# Calculated values of maximum atomic spin moment and density of states near the Fermi level across films with (111) faces

For 9 films with (111) faces, the maximum atomic spin moment and density of states near the Fermi level were calculated with PBEsol using FLEUR, and the results are collected in the table below. These calculations start from structures that had already been relaxed with PBE.

| crystal | crystal structure | film | max. spin moment of an atom (μB) | DOS within 0.2 eV of the Fermi level (states/eV per atom) |
|---|---|---|---|---|
| MnNi3(111) | Cu3Au type | 8.2 Å | 3.564 | 1.1 |
| Fe3Pt2Os3(111) | – | 9 Å, Os at the surface | 2.477 | 1.1 |
| Ni(111) | fcc | 16.2 Å | 0.709 | 1.8 |
| Co3Ru2(111) | – | 10 Å, Ru at the surface | 1.601 | 1.4 |
| MnZn3(111) | Cu3Au type | 4.4 Å | 3.400 | 0.6 |
| FeNi3(111) | Cu3Au type | 8.2 Å | 2.956 | 0.9 |
| Ni2Pd(111) | – | 12 Å, Pd at the surface | 0.762 | 1.5 |
| Ni3Pd(111) | – | 8 Å, Ni at the surface | 0.773 | 1.8 |
| Ni3Cu3Pd2(111) | – | 8 Å, Cu at the surface | 0.645 | 1.3 |

The 3 crystals that contain palladium have a mean density of states near the Fermi level of 1.5 states/eV per atom, compared with 1.1 states/eV per atom for the rest. On the whole, the maximum atomic spin moment tends to fall as the density of states near the Fermi level rises. Ni3Pd(111) and Ni3Cu3Pd2(111) go against this tendency. Ni3Pd(111) has the higher density of states near the Fermi level (1.8 states/eV per atom against 1.3 states/eV per atom), yet its maximum atomic spin moment is larger (0.773 μB against 0.645 μB).